## Computed mean nearest-neighbour distance, band gap and electron affinity across films with (110) faces

We calculated the mean nearest-neighbour distance, band gap and electron affinity for 7 films with (110) faces using PBE in VASP, and the results are gathered in the table.

| crystal | crystal structure | film | mean nearest-neighbour distance (Å) | band gap (eV) | electron affinity (eV) |
|---|---|---|---|---|---|
| Mg3ZnO4(110) | P4/mmm | 4.3 Å | 2.12 | 2.24 | 2.7 |
| Sc2InN3(110) | I4/mmm | 6.9 Å | 2.22 | 1.11 | 3.0 |
| SiSe2(110) | I-42d | 8.0 Å | 2.23 | 1.86 | 4.3 |
| AlP(110) | zinc blende | 15.6 Å | 2.36 | 1.25 | 4.5 |
| InP(110) | – | 13 Å, P at the surface | 2.56 | 1.00 | 4.2 |
| SnS(110) | rock salt | 8.1 Å | 2.66 | 1.06 | 3.6 |
| AlSb(110) | zinc blende | 13.1 Å | 2.69 | 0.70 | 4.1 |

There is a general tendency for a larger mean nearest-neighbour distance to go with a smaller band gap. Do not expect it to hold for every pair. There are exceptions, SiSe2(110) among them. Its mean nearest-neighbour distance (2.23 Å) is larger than that of Sc2InN3(110) (2.22 Å), while its band gap (1.86 eV) is larger than that of Sc2InN3(110) (1.11 eV). Although the mean nearest-neighbour distance of Sc2InN3(110) (2.22 Å) nearly matches that of SiSe2(110) (2.23 Å), the band gap of Sc2InN3(110) is 1.11 eV, well away from the 1.86 eV of SiSe2(110).